## Calculation results for crystals of space group C222_1 that contain arsenic, lattice parameter a, formation energy and lattice parameter b

The table lists the lattice parameter a, formation energy and lattice parameter b of 7 crystals of space group C222_1 that contain arsenic. All values were calculated with PET-MAD-S 1.6 in UPET.

| crystal | a (Å) | formation energy (eV/atom) | b (Å) |
|---|---|---|---|
| AlGa2AsN2 | 4.8928 | −0.5040 | 14.3573 |
| AlGa2AsP2 | 5.5262 | −0.5537 | 16.5913 |
| Al3AsP2 | 5.5454 | −0.6917 | 16.6230 |
| AlGaInAs3 | 5.7973 | −0.4634 | 17.5633 |
| In3AsP2 | 5.9666 | −0.3753 | 17.9216 |
| AlGa2Sb2As | 6.0000 | −0.3202 | 17.9269 |
| In3As2P | 6.0412 | −0.3765 | 18.0989 |

The lattice parameter b ranges from 14.3573 Å for AlGa2AsN2 to 18.0989 Å for In3As2P. The order by lattice parameter a and the order by lattice parameter b are identical. The crystals that contain indium number 3. They have a mean lattice parameter b of 17.8613 Å. For the rest it is 16.3746 Å.